### Results for films that contain cadmium: electron affinity, ionisation energy and minimum direct gap

Listed here are the electron affinity, ionisation energy and minimum direct gap of 18 films that contain cadmium, as obtained from HSE06@PBE calculations run in GPAW 26.7.0. The crystal structures had been relaxed with PBEsol before these calculations.

| crystal | crystal structure | film | electron affinity (eV) | ionisation energy (eV) | minimum direct gap (eV) |
|---|---|---|---|---|---|
| MgCd2AsP(11-20) | P3m1 | 8.4 Å | 4.1 | 4.742 | 0.64 |
| CdPb3Te4(100) | C2/m | 21.9 Å | 3.4 | 4.348 | 1.11 |
| SrCd2As2(10-11) | P-3m1 | 10.2 Å | 2.9 | 4.196 | 1.25 |
| Na2CdSnTe4(100) | I-42m | 8.2 Å | 4.2 | 5.974 | 1.75 |
| Cd2TeSe(110) | – | 9 Å, Se at the surface | 4.1 | 5.899 | 1.84 |
| Zn5Cd3Sn2O10(11-20) | – | 8 Å, Sn at the surface | 4.0 | 6.161 | 2.42 |
| Cd3Se2S(010) | Imm2 | 6.4 Å | 3.9 | 6.313 | 2.43 |
| ZnCd3Se4(010) | Cm | 8.4 Å | 3.9 | 6.409 | 2.49 |
| Be2CdHgS4(11-20) | P3m1 | 9.3 Å | 3.7 | 6.239 | 2.56 |
| Cd2SeS(11-20) | P3m1 | 8.4 Å | 4.0 | 6.576 | 2.57 |
| CdS(11-20) | wurtzite | 12.4 Å | 4.2 | 6.732 | 2.58 |
| CdSe(11-20) | wurtzite | 6.5 Å | 3.8 | 6.385 | 2.59 |
| CdHgS2(11-20) | P3m1 | 4.2 Å | 3.7 | 6.509 | 2.78 |
| ZnCdSeS(11-20) | P3m1 | 6.0 Å | 3.6 | 6.548 | 3.00 |
| ZnCdTeSe(11-20) | P3m1 | 4.3 Å | 3.1 | 6.305 | 3.22 |
| MgCdS2(11-20) | P3m1 | 8.2 Å | 3.6 | 7.051 | 3.50 |
| Cd2As2O7(110) | C2/m | 10.9 Å | 4.9 | 8.569 | 3.93 |
| SrCdF4(11-20) | R-3m | 4.0 Å | 2.3 | 8.822 | 6.60 |

- In most cases, the crystals with a higher ionisation energy are also those with a larger minimum direct gap.
- One exception is Cd2SeS(11-20). Its ionisation energy is higher than that of ZnCdTeSe(11-20) (6.576 eV against 6.305 eV), and still its minimum direct gap, at 2.57 eV, is smaller than that of ZnCdTeSe(11-20), at 3.22 eV.
- The minimum direct gap ranges from 0.64 eV for MgCd2AsP(11-20) to 6.60 eV for SrCdF4(11-20).